## Crystals of three elements, calculated net spin moments per atom

This page collects calculated net spin moments per atom for 6 crystals of three elements. The calculations used PBE0 in VASP 6.6.1. The crystal structures were relaxed beforehand with LDA. The column for mean atomic mass comes from the formula alone.

| crystal | structure | net moment per atom (μB) | mean atomic mass (u) |
|---|---|---|---|
| MnZn6O8 | Fm-3m | 0.20 | 38.3 |
| CrNiO4 | Cmcm | 0.33 | 29.1 |
| La3GdO6 | P3m1 | 0.70 | 67.0 |
| Mn2P2O7 | P2_1/c | 0.91 | 25.8 |
| Mn2P2O7 | C2/m | 0.91 | 25.8 |
| GdYO3 | P3m1 | 1.40 | 58.8 |

Knowing the net spin moment per atom tells little about the mean atomic mass here. Of all entries, GdYO3 has the largest net spin moment per atom, 1.40 μB. MnZn6O8 has the smallest one, 0.20 μB.